### Calculated densities of states near the Fermi level for crystals that contain lead

Below are the densities of states near the Fermi level for 8 crystals that contain lead, calculated with PBEsol as implemented in VASP 6.6.1. The geometries used here come from an earlier relaxation with LDA. The mean atomic mass column comes straight from the chemical formula rather than from the calculations. Whether all of these crystals can actually be made is not something these calculations can answer, and some have so far existed only on paper.

```
crystal     structure  mean atomic mass (u)  DOS within 0.2 eV of the Fermi level (states/eV per atom)
HfPbH6           C2/m                  49.0                                                       0.10
TiRuPb2O6      P4/mmm                  65.9                                                       0.37
Pd3PbS4          Pmmm                  81.8                                                       0.36
GeSnPb2C2        P3m1                 105.0                                                       0.40
Pd3PbSe4         Pmmm                 105.3                                                       0.41
Si3Sn2Pb3        P3m1                 117.9                                                       0.13
La2GaAg4Pb       R-3m                 123.3                                                       0.29
Pd3PbTe4         Pmmm                 129.6                                                       0.34
```

Looking at the density of states near the Fermi level, the extremes are Pd3PbSe4 at 0.41 states/eV per atom and HfPbH6 at 0.10 states/eV per atom. There is no obvious connection between the density of states near the Fermi level and the mean atomic mass across these crystals.